For 10 crystals of two elements, the formation energy, mean nearest-neighbour distance and Young's modulus were computed with PBE+D3(BJ) using VASP, and the results are given in the table.

```
crystal           formation energy (eV/atom)  mean nearest-neighbour distance (Å)  Young's modulus (GPa)
TeSe5 (C2)                             0.003                                 2.49                     47
Se5S (C2)                              0.000                                 2.35                     40
BiTe (NiAs type)                      −0.045                                 3.22                     26
Sb2Te3 (Pnma)                         −0.079                                 2.91                     31
BiSe (P2_1/c)                         −0.193                                 2.76                     31
SiS2 (Pa-3)                           −0.348                                 2.32                    159
ZrTe2 (Pa-3)                          −0.590                                 2.90                     55
MoS2 (R-3m)                           −0.745                                 2.42                    117
ZrSe2 (Pa-3)                          −1.066                                 2.70                     73
TiS2 (P6_3mc)                         −1.401                                 2.41                     64
```

At 159 GPa, SiS2 has the highest Young's modulus in the table, and BiTe, at 26 GPa, has the lowest. Across the table, the Young's modulus is usually lower where the mean nearest-neighbour distance is larger. The tendency does not hold for ZrSe2 and Se5S: ZrSe2 has the larger mean nearest-neighbour distance of the two, 2.70 Å against 2.35 Å, but its Young's modulus, 73 GPa, is higher than that of Se5S, 40 GPa. For the 4 crystals that contain sulfur, the mean Young's modulus comes to 95 GPa, whereas the other crystals average 44 GPa.